The table lists the lattice parameter a and density of 7 crystals with the fluorite structure that contain oxygen, as calculated with SevenNet-0 in SevenNet. Mean atomic masses are taken from the formulas and are not results of the calculations.

\begin{tabular}{lrrr}
\hline
crystal & a (Å) & mean atomic mass (u) & density (g/cm³) \\
\hline
SiO2 & 4.58 & 20.03 & 4.16 \\
TiO2 & 4.82 & 26.62 & 4.73 \\
GeO2 & 4.81 & 34.88 & 6.23 \\
SnO2 & 5.15 & 50.24 & 7.35 \\
SbO2 & 5.27 & 51.25 & 6.99 \\
CeO2 & 5.47 & 57.37 & 7.00 \\
IrO2 & 4.94 & 74.74 & 12.36 \\
\hline
\end{tabular}

In general, the mean atomic mass is higher where the lattice parameter a is larger. An exception is found for SbO2 and IrO2: the lattice parameter a of SbO2 is larger (5.27 Å against 4.94 Å), yet its mean atomic mass is lower (51.25 u against 74.74 u).